The table below lists the mean nearest-neighbour distance, minimum direct gap and density of 18 crystals that contain lead, calculated with r2SCAN in the unnamed code. The mean atomic mass listed in the table is not a result of the calculations but follows directly from the chemical formula. The present calculations say nothing about whether each crystal can be synthesised, and certain of them exist only on paper.

| crystal | structure | mean atomic mass (u) | mean nearest-neighbour distance (Å) | minimum direct gap (eV) | density (g/cm³) |
|---|---|---|---|---|---|
| NbInPb2O6 | Amm2 | 71.81 | 2.0333 | 3.4 | 8.21 |
| Zn5PbTe5S | P3m1 | 100.35 | 2.6059 | 0.9 | 5.68 |
| Ba2SnPbO6 | I4/m | 69.66 | 2.2228 | 0.6 | 7.75 |
| Sr2ZrPbO6 | I4/m | 56.97 | 2.1944 | 2.9 | 6.62 |
| ScTaPb2O6 | Amm2 | 73.63 | 2.0378 | 3.4 | 8.85 |
| PbSbS2Br | C2/m | 94.60 | 2.7195 | 1.6 | 5.41 |
| Ba4PbO5 | I4/m | 83.65 | 2.7033 | 2.9 | 6.77 |
| BaSrPb2O6 | Cmmm | 73.53 | 2.2670 | 0.4 | 7.96 |
| Rb2PbO2 | P2_12_12_1 | 82.03 | 2.4074 | 2.8 | 5.46 |
| ZrAl2PbO6 | P4/mmm | 44.84 | 1.9864 | 3.1 | 7.32 |
| HgPbTeSe | P3m1 | 153.59 | 2.8088 | 0.6 | 6.71 |
| SnPb3O6 | R-3 | 83.63 | 2.1782 | 1.8 | 9.64 |
| Ag2PbO2 | I4_1/amd | 90.99 | 2.1650 | 1.6 | 8.95 |
| SnPb3Te4 | C2/m | 156.34 | 3.2221 | 0.8 | 7.58 |
| CsPbF3 | cubic perovskite | 79.42 | 2.6165 | 3.2 | 5.84 |
| ScPb2SbO6 | Fm-3m | 67.71 | 2.1628 | 3.3 | 8.44 |
| CuPbAsO4 | P-1 | 58.52 | 1.8111 | 2.3 | 6.34 |
| ZrTi2Pb3O9 | Cmmm | 63.50 | 2.0898 | 2.5 | 8.12 |

Among these crystals, the mean nearest-neighbour distance is largest for SnPb3Te4 (3.2221 Å) and smallest for CuPbAsO4 (1.8111 Å). As a general tendency, rather than a rule, the crystals with a higher mean atomic mass are also those with a larger mean nearest-neighbour distance. The tendency does not hold for NbInPb2O6 and Sr2ZrPbO6. The mean atomic mass is 71.81 u for NbInPb2O6 and 56.97 u for Sr2ZrPbO6, but the mean nearest-neighbour distance of NbInPb2O6, 2.0333 Å, is smaller than the 2.1944 Å of Sr2ZrPbO6.